# Crystals of space group Pmn2_1 that contain nitrogen: calculated minimum optical phonon frequency, density and lattice parameter c

The table lists the minimum optical phonon frequency, density and lattice parameter c of 9 crystals of space group Pmn2_1 that contain nitrogen, calculated with PET-OMAD-S in UPET 0.3.1.

```
crystal,min. optical phonon at Γ (cm⁻¹),density (g/cm³),c (Å)
Al2PN,112.2,2.820,5.51
B2PN,230.9,3.244,4.69
ZrTiN,118.6,6.116,5.12
TiNbN,128.7,6.815,4.82
TiMoN,157.5,7.449,4.71
HfAlN,89.7,9.258,4.99
HfTiN,111.4,9.857,4.98
Hf2TiNbN4,92.9,10.802,5.25
HfMoN,112.2,12.094,4.92
```

B2PN has the highest minimum optical phonon frequency in the table (230.9 cm⁻¹), and HfAlN the lowest minimum optical phonon frequency (89.7 cm⁻¹). The data show a tendency for the lattice parameter c to be smaller in crystals whose minimum optical phonon frequency is higher. The tendency does not hold for Al2PN relative to HfAlN: with 112.2 cm⁻¹ against 89.7 cm⁻¹, Al2PN has the higher minimum optical phonon frequency, but its lattice parameter c of 5.51 Å is larger than that of HfAlN, 4.99 Å. Another exception is found in ZrTiN relative to HfTiN: the minimum optical phonon frequency is higher for ZrTiN (118.6 cm⁻¹ versus 111.4 cm⁻¹), whereas the lattice parameter c is larger for ZrTiN (5.12 Å versus 4.98 Å). A mean minimum optical phonon frequency of 101.6 cm⁻¹ is found for the 4 crystals that contain hafnium, against 149.6 cm⁻¹ for the rest.